Point defects in crystals that contain yttrium: maximum atomic spin moment and maximum gap near the Fermi level

The table that follows gathers 8 point defects in crystals that contain yttrium together with their maximum atomic spin moment and maximum gap near the Fermi level. The values are not measured but calculated, with PBEsol as implemented in the unnamed code.

| crystal | crystal structure | defect | max. spin moment of an atom (μB) | max. gap near the Fermi level (eV) |
|---|---|---|---|---|
| Y2TaNbO8 | C2 | Nb-on-Y antisite (site 1 of 2), cell of 24 atoms | 0.785 | 2.8 |
| YNbO4 | P2/c | Ca-doped, cell of 24 atoms | 0.057 | 3.5 |
| YTaO4 | C2/c | Ba-doped, cell of 24 atoms | 0.187 | 3.9 |
| LuYO2F2 | R3m | Se-doped, cell of 24 atoms | 0.555 | 4.2 |
| LaLuY2O6 | Pm | Hf-doped, cell of 30 atoms | 0.066 | 3.3 |
| YSc2InO6 | R3 | In interstitial, cell of 41 atoms | 0.073 | 1.5 |
| YScSiO5 | C2 | middle pair of F dopants, cell of 32 atoms | 0.350 | 4.1 |
| Y2Ti2O7 | Fd-3m | N-doped, cell of 44 atoms | 0.498 | 1.9 |

The maximum gap near the Fermi level gives little indication of the maximum atomic spin moment here. The two do not appear to be related in any clear way. Of the crystals in the table, Se-doped LuYO2F2 has the largest maximum gap near the Fermi level, 4.2 eV, and the In interstitial in YSc2InO6 the smallest, 1.5 eV.